### A table of density of states near the Fermi level and maximum shift of a host atom for point defects in crystals that contain germanium

For 9 point defects in crystals that contain germanium I computed the density of states near the Fermi level and maximum shift of a host atom with rev-vdW-DF2 in CP2K. The table gives the results.

<table>
<tr><th>crystal</th><th>crystal structure</th><th>defect</th><th>DOS within 0.4 eV of the Fermi level (states/eV per atom)</th><th>max. shift of a host atom (Å)</th></tr>
<tr><td>NbW2Si5Ge</td><td>Cm</td><td>Si vacancy (site 5 of 5), cell of 26 atoms</td><td>0.36</td><td>0.15</td></tr>
<tr><td>W4Si5Ge3</td><td>Amm2</td><td>Si-on-W antisite (next to 2 Ge and 8 Si), cell of 24 atoms</td><td>0.29</td><td>0.21</td></tr>
<tr><td>LaAlGe</td><td>P-6m2</td><td>C interstitial, cell of 25 atoms</td><td>0.33</td><td>0.23</td></tr>
<tr><td>PtGeSb2Te5</td><td>P3m1</td><td>Ge vacancy, cell of 35 atoms</td><td>0.51</td><td>0.41</td></tr>
<tr><td>Si2Ge5C</td><td>P3m1</td><td>Ge vacancy (site 3 of 5), cell of 31 atoms</td><td>0.18</td><td>0.50</td></tr>
<tr><td>SiGeSn2</td><td>P3m1</td><td>Sn vacancy (next to 1 Ge and 3 Sn), cell of 31 atoms</td><td>0.29</td><td>0.60</td></tr>
<tr><td>Ge</td><td>R-3</td><td>C interstitial, cell of 33 atoms</td><td>0.22</td><td>0.84</td></tr>
<tr><td>Si5Ge2SnC4</td><td>Cm</td><td>Si interstitial, cell of 25 atoms</td><td>0.15</td><td>1.27</td></tr>
<tr><td>GeSn</td><td>P3m1</td><td>Ge vacancy (next to 3 Ge and 1 Sn), cell of 31 atoms</td><td>0.28</td><td>2.08</td></tr>
</table>

At the top of the range in density of states near the Fermi level is the Ge vacancy in PtGeSb2Te5 with 0.51 states/eV per atom, at the bottom the Si interstitial in Si5Ge2SnC4 with 0.15 states/eV per atom. In general, where the density of states near the Fermi level is higher, the maximum shift of a host atom tends to be smaller. The Ge vacancy in PtGeSb2Te5 and the Si-on-W antisite in W4Si5Ge3 go against this. The Ge vacancy in PtGeSb2Te5 has the higher density of states near the Fermi level of the two (0.51 states/eV per atom against 0.29 states/eV per atom), but its maximum shift of a host atom of 0.41 Å is larger than the 0.21 Å of the Si-on-W antisite in W4Si5Ge3.